### Calculated maximum atomic spin moment and gap between filled and empty levels of cadmium-doped crystals

The table below lists the maximum atomic spin moment and gap between filled and empty levels of 10 cadmium-doped crystals. All values were calculated with HSE06 in VASP. The crystal structures themselves come from an earlier relaxation with PBE, a separate method.

```
crystal    crystal structure                                                                defect  max. spin moment of an atom (μB)  gap between filled and empty levels (eV)
LaFe2BiO6                 R3                                            Cd-doped, cell of 30 atoms                             4.159                                     0.057
TlI                   I4/mmm     Cd-doped, +1% biaxial strain in the (001) plane, cell of 32 atoms                             0.353                                     0.542
CsTlBrCl                P4mm                                            Cd-doped, cell of 32 atoms                             0.348                                     1.075
InAlN2                  P3m1  Cd-doped, +1.5% biaxial strain in the (0001) plane, cell of 36 atoms                             0.178                                     0.000
TlPt2S3                P-3m1                                            Cd-doped, cell of 36 atoms                             0.159                                     0.395
GaInSe2                    –                                     Cd-doped, sheet, cell of 36 atoms                             0.142                                     0.511
GaIn2Sb3               I-4m2                                            Cd-doped, cell of 30 atoms                             0.125                                     0.000
YAlO3                   R-3c                                            Cd-doped, cell of 40 atoms                             0.106                                     0.000
Ga2InN3                P-3m1                                            Cd-doped, cell of 24 atoms                             0.097                                     0.000
AlAs             zinc blende                                            Cd-doped, cell of 54 atoms                             0.072                                     0.000
```

Cd-doped TlI and Cd-doped CsTlBrCl have nearly the same maximum atomic spin moment (0.353 μB and 0.348 μB), but clearly different values of the gap between filled and empty levels: 0.542 eV and 1.075 eV. As a general tendency, the gap between filled and empty levels is larger where the maximum atomic spin moment is larger. The trend is not followed by Cd-doped LaFe2BiO6 and Cd-doped CsTlBrCl. The maximum atomic spin moment of Cd-doped LaFe2BiO6 is larger (4.159 μB, against 0.348 μB for Cd-doped CsTlBrCl), while the gap between filled and empty levels of Cd-doped LaFe2BiO6, at 0.057 eV, is smaller than the 1.075 eV of Cd-doped CsTlBrCl. Likewise, Cd-doped InAlN2 has a larger maximum atomic spin moment than Cd-doped GaInSe2 (0.178 μB and 0.142 μB), and still its gap between filled and empty levels (0.000 eV) is smaller than that of Cd-doped GaInSe2 (0.511 eV). The crystals that contain thallium, 3 in all, have a mean gap between filled and empty levels of 0.671 eV, while the other crystals have a mean of 0.081 eV.